We calculated the maximum zone-centre phonon frequency without LO shift and bulk modulus for 9 crystals that contain tin, using PBEsol in VASP 6.6.1, and collected the results in the table that follows.

```
crystal    structure  max. phonon at Γ, no LO shift (cm⁻¹)  bulk modulus (GPa)
SnP        rock salt                                 135.7               83.45
SrMg2InSn       I4mm                                 236.8               41.22
Ca2ZrSnS6     P2_1/c                                 364.1               68.48
LiCdPdSn       F-43m                                 312.1               86.40
ScCoSn          Fmmm                                 242.4              111.23
Si2SnC3       Cmc2_1                                 824.5              191.31
Mg2SnSe3        Immm                                 237.7               60.72
Sn3Sb           Pmmm                                 133.2               57.24
Ti6ZnSn        P-6m2                                 281.4              123.07
```

There is a tendency here: where the maximum zone-centre phonon frequency without LO shift is higher, the bulk modulus is usually higher too. Compare Ca2ZrSnS6 with ScCoSn. The maximum zone-centre phonon frequency without LO shift is higher for Ca2ZrSnS6 (364.1 cm⁻¹ against 242.4 cm⁻¹), but the bulk modulus of Ca2ZrSnS6 is lower (68.48 GPa against 111.23 GPa). We see the same kind of exception again with Mg2SnSe3 and SnP. Here Mg2SnSe3 has the higher maximum zone-centre phonon frequency without LO shift, 237.7 cm⁻¹ against 135.7 cm⁻¹ for SnP, so you might expect its bulk modulus to follow, but the bulk modulus of Mg2SnSe3 is lower, at 60.72 GPa compared with 83.45 GPa. If you run down the column, Si2SnC3 has the highest bulk modulus at 191.31 GPa, and SrMg2InSn has the lowest at 41.22 GPa.